Point defects in crystals that contain tantalum: defect formation energy, maximum gap near the Fermi level and maximum atomic spin moment

The following table holds calculated values. It gives the defect formation energy, maximum gap near the Fermi level and maximum atomic spin moment for 8 point defects in crystals that contain tantalum. The calculations used PBEsol in Quantum ESPRESSO 7.5.

```
crystal	crystal structure	defect	defect formation energy (eV)	max. gap near the Fermi level (eV)	max. spin moment of an atom (μB)
Li2TaSbO6	R3	Li vacancy (site 1 of 2), cell of 39 atoms	5.2	3.07	0.1
LiTaO3	R-3	Li vacancy, cell of 39 atoms	5.6	4.39	0.1
NaLiTa2O6	R3	Li vacancy, cell of 39 atoms	4.9	3.15	0.1
LiTa2AgO6	R3	Ag vacancy, cell of 39 atoms	0.4	2.37	0.2
LaYTa2O8	C2	Ta vacancy (site 2 of 2), cell of 23 atoms	13.3	2.93	0.3
K3Ta2NbO9	P4/mmm	F interstitial, cell of 31 atoms	0.8	1.10	0.5
YScTa2O8	P2	Ta vacancy (site 1 of 2), cell of 23 atoms	17.7	2.92	0.7
Mg2TaMoO6	R3	Mo vacancy, cell of 39 atoms	0.1	1.90	0.9
```

The table shows a tendency. The maximum atomic spin moment mostly falls as the maximum gap near the Fermi level grows. The Ta vacancy in LaYTa2O8 and the Ag vacancy in LiTa2AgO6 form an exception. The Ta vacancy in LaYTa2O8 has the larger maximum gap near the Fermi level of the two, with 2.93 eV against 2.37 eV. Its maximum atomic spin moment, however, is larger, with 0.3 μB against 0.2 μB. In maximum gap near the Fermi level, the Ta vacancy in LaYTa2O8 and the Ta vacancy in YScTa2O8 hardly differ (2.93 eV and 2.92 eV). In maximum atomic spin moment they differ clearly (0.3 μB and 0.7 μB). Every defect is neutral. The pure elements serve as the source and sink of the exchanged atoms.